### Band gaps in crystals of space group P1

For 9 crystals of space group P1 I give here the band gaps. The values come from my own calculations with PBEsol, run in GPAW 26.7.0. I did not calculate the mean atomic mass: it follows from the formula alone.

\begin{tabular}{lrr}
\hline
crystal & mean atomic mass (u) & band gap (eV) \\
\hline
Ag2Au3Pt5 & 178 & 0.0 \\
HfW3Se8 & 113 & 0.0 \\
In10SbAs6P3 & 91 & 0.0 \\
Te2Se7 & 90 & 0.2 \\
ZrHf2SnO8 & 58 & 3.4 \\
Si8Ge2SnC & 42 & 0.0 \\
SiGeSn2O8 & 39 & 2.6 \\
SiGe3O8 & 31 & 3.8 \\
Mg3ZnSi4N8 & 23 & 3.7 \\
\hline
\end{tabular}

Among the crystals that contain oxygen, 3 in all, the band gap averages 3.3 eV. The remaining crystals average 0.7 eV. I see a general tendency for the mean atomic mass to be lower in crystals whose band gap is larger. Te2Se7 has a larger band gap than Si8Ge2SnC (0.2 eV against 0.0 eV), yet its mean atomic mass is higher: 90 u against 42 u.